## Computed ionisation energy, band gap and electron affinity, sheets that contain antimony

For 8 sheets that contain antimony, the table gives the ionisation energy, band gap and electron affinity as calculated with LDA in GPAW. A relaxation with PBE+D3(BJ) provides the crystal structures for these calculations.

| crystal | form | ionisation energy (eV) | band gap (eV) | electron affinity (eV) |
|---|---|---|---|---|
| AgSbBr4 | single layer | 6.2 | 1.30 | 4.91 |
| Sb2Se3 | 4 layers | 5.0 | 0.70 | 4.33 |
| BiSb5Te6Se3 | single layer | 5.1 | 0.69 | 4.36 |
| Sb4Te5Se | single layer | 5.0 | 0.64 | 4.31 |
| BiSbSe3 | parallel, Se over Se | 5.7 | 0.40 | 5.31 |
| BiSb3Te5Se | 2 layers | 5.0 | 0.30 | 4.73 |
| InSbTe2Se | 2 layers | 5.3 | 0.26 | 5.00 |
| Sb4Se3S3 | 3 layers | 5.3 | 0.22 | 5.09 |

Most crystals that have a higher ionisation energy also show a larger electron affinity. One departure is seen for AgSbBr4, whose ionisation energy of 6.2 eV is higher than the 5.3 eV of Sb4Se3S3, while its electron affinity of 4.91 eV is smaller than the 5.09 eV of Sb4Se3S3. For the 4 crystals that contain tellurium, the mean ionisation energy is 5.1 eV. For all others it is 5.5 eV.